Point defects in crystals that contain arsenic: calculated defect formation energy and maximum atomic spin moment

For this exercise we took 12 point defects in crystals that contain arsenic and calculated their defect formation energy and maximum atomic spin moment with PBEsol, using VASP. The results are in the table.

```json
[
  {"crystal": "Ga3In4As7", "crystal structure": "C2", "defect": "Ga-on-As antisite (next to 1 Ga and 3 In), cell of 28 atoms", "defect formation energy (eV)": 1.84, "max. spin moment of an atom (μB)": 0.000},
  {"crystal": "Rb2Ca2SbAs", "crystal structure": "P4mm", "defect": "Ca vacancy, +1.5% biaxial strain in the (001) plane, cell of 23 atoms", "defect formation energy (eV)": 3.89, "max. spin moment of an atom (μB)": 0.165},
  {"crystal": "GaIn3AsP3", "crystal structure": "R3m", "defect": "P-on-Ga antisite, cell of 32 atoms", "defect formation energy (eV)": 2.01, "max. spin moment of an atom (μB)": 0.003},
  {"crystal": "CaFe2As2", "crystal structure": "I4/mmm", "defect": "Ca-on-Fe antisite, cell of 25 atoms", "defect formation energy (eV)": 2.52, "max. spin moment of an atom (μB)": 0.671},
  {"crystal": "AlAs", "crystal structure": "Pa-3", "defect": "As vacancy, cell of 31 atoms", "defect formation energy (eV)": 2.26, "max. spin moment of an atom (μB)": 0.043},
  {"crystal": "CeAs", "crystal structure": "rock salt", "defect": "Ce vacancy, cell of 31 atoms", "defect formation energy (eV)": 1.88, "max. spin moment of an atom (μB)": 0.489},
  {"crystal": "FeAs2", "crystal structure": "Pnnm", "defect": "Ar interstitial, cell of 25 atoms", "defect formation energy (eV)": 8.52, "max. spin moment of an atom (μB)": 0.603},
  {"crystal": "CaFe2AsP", "crystal structure": "I4mm", "defect": "P vacancy, cell of 24 atoms", "defect formation energy (eV)": 4.60, "max. spin moment of an atom (μB)": 1.616},
  {"crystal": "Zn3CrAs2Cl2", "crystal structure": "Cmm2", "defect": "As-on-Zn antisite (site 1 of 2), cell of 32 atoms", "defect formation energy (eV)": 1.42, "max. spin moment of an atom (μB)": 3.338},
  {"crystal": "Li6SbAsO8", "crystal structure": "P2", "defect": "Li vacancy (site 3 of 6), cell of 31 atoms", "defect formation energy (eV)": 5.06, "max. spin moment of an atom (μB)": 0.165},
  {"crystal": "LiFeAs", "crystal structure": "P4/nmm", "defect": "Fe vacancy, cell of 23 atoms", "defect formation energy (eV)": 0.97, "max. spin moment of an atom (μB)": 1.276},
  {"crystal": "CaCo2As2", "crystal structure": "I4/mmm", "defect": "Co vacancy, cell of 24 atoms", "defect formation energy (eV)": 0.30, "max. spin moment of an atom (μB)": 0.646}
]
```

The defect formation energy was highest for the Ar interstitial in FeAs2 at 8.52 eV and lowest for the Co vacancy in CaCo2As2 at 0.30 eV. Sorting the crystals by maximum atomic spin moment did not put the defect formation energy in any clear order. Each defect was neutral, and each defect energy was taken relative to the pure elements with which atoms were exchanged.